The formation energy, maximum atomic spin moment and band gap on the k-point mesh of the 11 crystals of space group Pnma in the following table are calculated values, obtained with PBE+U as implemented in VASP 6.6.1. A gap below 0.1 eV counts as zero.

\begin{tabular}{lrrr}
\hline
crystal & formation energy (eV/atom) & max. spin moment of an atom (μB) & gap on the k-point mesh (eV) \\
\hline
GdMgPb & -0.390 & 7.07 & 0.0 \\
Gd2RhAs3 & -0.984 & 6.90 & 0.0 \\
Gd2SeS2 & -2.258 & 6.87 & 0.5 \\
LiGdGeO4 & -2.864 & 6.84 & 3.6 \\
EuYPt & -0.814 & 6.78 & 0.0 \\
EuIBr & -2.174 & 6.74 & 2.9 \\
EuRuGe2 & -0.446 & 6.70 & 0.0 \\
BaYCrO4 & -3.114 & 2.86 & 2.1 \\
MnCoAgO4 & -1.105 & 2.70 & 0.6 \\
NaNiF3 & -2.628 & 1.83 & 5.6 \\
SrNiGeO4 & -2.297 & 1.79 & 2.9 \\
\hline
\end{tabular}

At one end of the range stands GdMgPb, whose formation energy of −0.390 eV/atom is the highest in the table, and at the other end BaYCrO4, with −3.114 eV/atom. The band gap on the k-point mesh and the formation energy tend to move in opposite directions: where the band gap on the k-point mesh is larger, the formation energy is mostly lower. The tendency does not hold for every pair. NaNiF3 has the larger band gap on the k-point mesh (5.6 eV against 2.1 eV for BaYCrO4), yet its formation energy of −2.628 eV/atom is higher than that of BaYCrO4, at −3.114 eV/atom. Taken separately, the 4 crystals that contain oxygen average −2.345 eV/atom in formation energy, and the rest average −1.385 eV/atom.